Calculated minimum direct gap and volume per atom of crystals that contain nitrogen

Calculations with vdW-DF-cx, performed in SIESTA, provide the minimum direct gap and volume per atom of the 10 crystals that contain nitrogen shown below.

```
crystal	minimum direct gap (eV)	volume per atom (Å³)
ZrTi3N4Cl4 (Cmm2)	0.80	17.451
BaHfN2 (P4/nmm)	1.13	17.726
Ti3SnN4Cl4 (Cmm2)	1.15	17.515
ScAlIn2N4 (R3m)	1.51	11.404
ZnGeN2 (P2_1/c)	1.55	12.219
ScInN2 (R-3m)	2.33	12.105
Al3B5N8 (Pmm2)	2.96	9.834
AlB2N3 (Fmm2)	3.41	9.752
MgSiN2 (I-42d)	3.65	10.854
BN (Fmm2)	4.38	8.678
```

In most cases, a crystal with a larger minimum direct gap than another has the smaller volume per atom of the two. Compared with ZrTi3N4Cl4, BaHfN2 has a larger minimum direct gap (1.13 eV versus 0.80 eV) but a larger volume per atom (17.726 Å³ versus 17.451 Å³), contrary to the general pattern. At 4.38 eV, BN has the largest minimum direct gap in the table, and ZrTi3N4Cl4, at 0.80 eV, has the smallest.